**Calculated lattice parameters c for crystals of space group P3m1 that contain iodine**

Calculations with PBE+D3(BJ) in CP2K give the lattice parameters c of 7 crystals of space group P3m1 that contain iodine. The table collects the results. One column differs in kind. The mean atomic mass follows from the formula and is not a calculated result. The results say nothing about whether every crystal here can be made. Several may exist only on paper.

| crystal | mean atomic mass (u) | c (Å) |
|---|---|---|
| Cu2PI | 71.24 | 7.00 |
| Zn2PI | 72.16 | 7.19 |
| ZnHgPI | 105.96 | 7.59 |
| ZnHgSbI | 128.66 | 7.70 |
| Hg2PI | 139.76 | 7.74 |
| ZnHgBiI | 150.46 | 7.69 |
| Hg2AsI | 150.75 | 7.83 |

- The lattice parameter c spans a range from 7.00 Å for Cu2PI to 7.83 Å for Hg2AsI.
- A trend is visible. Crystals with a larger lattice parameter c mostly show a higher mean atomic mass.
- Not every pair follows this. ZnHgSbI has a lattice parameter c of 7.70 Å, and ZnHgBiI one of 7.69 Å. The mean atomic mass of ZnHgSbI is lower, however, at 128.66 u compared with 150.46 u.
- On average, the lattice parameter c is 7.38 Å for the 4 crystals that contain phosphorus, and 7.74 Å for the rest.